Fermi velocity and density of states near the Fermi level across crystals that contain nickel

We look at 9 crystals that contain nickel. Their Fermi velocity and density of states near the Fermi level were calculated with PBEsol. The code was Elk. The crystal structures were relaxed beforehand with PBE. Mean atomic mass comes from the formula alone. No calculation is needed.

\begin{tabular}{lrrrr}
\hline
crystal & structure & mean atomic mass (u) & mean Fermi velocity (×10⁵ m/s) & DOS within 0.2 eV of the Fermi level (states/eV per atom) \\
\hline
NiPtRu2 & P3m1 & 114 & 3.03 & 1.36 \\
NiPtRu2 & P2/m & 114 & 2.99 & 1.55 \\
NiPtRu2 & P4mm & 114 & 3.67 & 1.25 \\
ZnNi & P4/mmm & 62 & 6.94 & 0.32 \\
LiGa2Ni & Heusler & 51 & 8.86 & 0.27 \\
NiSi & NiAs type & 43 & 6.98 & 0.44 \\
NiSi & Pmmn & 43 & 5.68 & 0.29 \\
NiSi & zinc blende & 43 & 8.31 & 0.49 \\
AlNi & C2/m & 43 & 4.89 & 0.39 \\
\hline
\end{tabular}

There is a tendency here. A higher Fermi velocity mostly means a lower density of states near the Fermi level. Compare NiSi (zinc blende) with NiSi (Pmmn). NiSi (zinc blende) has the higher Fermi velocity: 8.31 ×10⁵ m/s against 5.68 ×10⁵ m/s. Its density of states near the Fermi level is higher, though: 0.49 states/eV per atom against 0.29 states/eV per atom. Consider the 3 crystals that contain platinum. On average their density of states near the Fermi level is 1.39 states/eV per atom. The remaining crystals average 0.37 states/eV per atom.